The values in the following table are maximum gap near the Fermi level and maximum atomic spin moment for 11 point defects in crystals that contain titanium, all computed with PBEsol in the unnamed code.

```
crystal    crystal structure                                             defect  max. gap near the Fermi level (eV)  max. spin moment of an atom (μB)
Ti2CoNiO6                 R3  Co-on-Ti antisite (site 1 of 2), cell of 40 atoms                                0.20                               2.5
TiNiO3                   R-3                       Ni vacancy, cell of 39 atoms                                0.53                               1.4
Ti2AlCuO6                 R3                  Li interstitial, cell of 41 atoms                                0.87                               0.2
Ti3PbO8                 Cmmm         Ti vacancy (site 1 of 2), cell of 23 atoms                                1.15                               0.5
BaSrTi2O6                R3m         Ti vacancy (site 1 of 2), cell of 29 atoms                                1.19                               0.6
HfTi2VO8                  Pm          O vacancy (site 4 of 8), cell of 23 atoms                                1.41                               1.1
SrTiO3                I4/mcm                         Mn-doped, cell of 40 atoms                                1.48                               2.4
TiO2                    Pnma                                           6.25% Sb                                2.40                               0.1
Y2Ti2O7                Fd-3m                  Li interstitial, cell of 45 atoms                                2.50                               0.1
SrTiGeO5              P2_1/c          O vacancy (site 4 of 5), cell of 31 atoms                                2.56                               0.4
K2TiF6                 P-3m1                        K vacancy, cell of 26 atoms                                4.99                               0.1
```

In most pairs of crystals, the one with the larger maximum atomic spin moment has the smaller maximum gap near the Fermi level. For Mn-doped SrTiO3 and the Li interstitial in Ti2AlCuO6 the order is different: Mn-doped SrTiO3 has the larger maximum atomic spin moment (2.4 μB versus 0.2 μB), while its maximum gap near the Fermi level (1.48 eV) is larger than that of the Li interstitial in Ti2AlCuO6 (0.87 eV). The maximum gap near the Fermi level is largest for the K vacancy in K2TiF6, with 4.99 eV, and smallest for the Co-on-Ti antisite in Ti2CoNiO6, with 0.20 eV.